### A table of crystals that contain antimony with their c-axis lattice thermal conductivity at 300 K, elastic constant C44, elastic constant C13 and mean nearest-neighbour distance

The table covers 6 crystals that contain antimony. Its columns give the c-axis lattice thermal conductivity at 300 K, elastic constant C44, elastic constant C13 and mean nearest-neighbour distance, computed with PET-OMAD-S in UPET.

| crystal | structure | c-axis lattice thermal conductivity at 300 K (W/(m K)) | C44 (GPa) | C13 (GPa) | mean nearest-neighbour distance (Å) |
|---|---|---|---|---|---|
| Al3InSb2As2 | P-4m2 | 15.38 | 37 | 40.8 | 2.5738 |
| Al2GaSb3 | I-4m2 | 28.98 | 37 | 34.8 | 2.6567 |
| AlGa4Sb5 | I-4m2 | 17.68 | 35 | 36.5 | 2.6483 |
| Cu3SbTe4 | I-42m | 2.62 | 24 | 46.9 | 2.5770 |
| In6Sb2AsP3 | P3m1 | 4.46 | 21 | 32.9 | 2.6075 |
| AlIn4Sb5 | R3m | 6.98 | 19 | 24.7 | 2.7709 |

Here c-axis lattice thermal conductivity at 300 K and elastic constant C44 mostly rise together. A higher c-axis lattice thermal conductivity at 300 K usually comes with a higher elastic constant C44. Compare AlIn4Sb5 and Cu3SbTe4. AlIn4Sb5 has the higher c-axis lattice thermal conductivity at 300 K, 6.98 W/(m K) against 2.62 W/(m K). But its elastic constant C44, 19 GPa, is lower than the 24 GPa of Cu3SbTe4.